# Density, volume per atom and lattice parameter c of crystals of space group I-42d that contain bismuth

This table gives density, volume per atom and lattice parameter c for 7 crystals of space group I-42d that contain bismuth. The values are not measured. They were calculated with PET-OMAD-S, using UPET. The mean atomic mass follows from the chemical formula alone, so it is not a calculated result.

| crystal | mean atomic mass (u) | density (g/cm³) | volume per atom (Å³) | c (Å) |
|---|---|---|---|---|
| ZnSiBi2 | 127.86 | 7.05 | 30.115 | 12.3561 |
| In2BiAs | 128.39 | 6.53 | 32.662 | 12.6776 |
| Ga2BiP | 94.85 | 6.31 | 24.967 | 11.5170 |
| MgGeBi2 | 128.72 | 6.26 | 34.169 | 12.5956 |
| CdBi2S4 | 94.09 | 6.07 | 25.736 | 8.0844 |
| CuBiS2 | 84.16 | 5.96 | 23.464 | 11.5476 |
| ZnBi2S4 | 87.37 | 5.72 | 25.354 | 8.1482 |

In general, the mean atomic mass is higher where the lattice parameter c is larger, although there are exceptions. Compare CuBiS2 and CdBi2S4. CuBiS2 has the larger lattice parameter c, 11.5476 Å against 8.0844 Å. Its mean atomic mass, however, is lower: 84.16 u against 94.09 u. Of all crystals in the table, In2BiAs has the largest lattice parameter c and CdBi2S4 the smallest.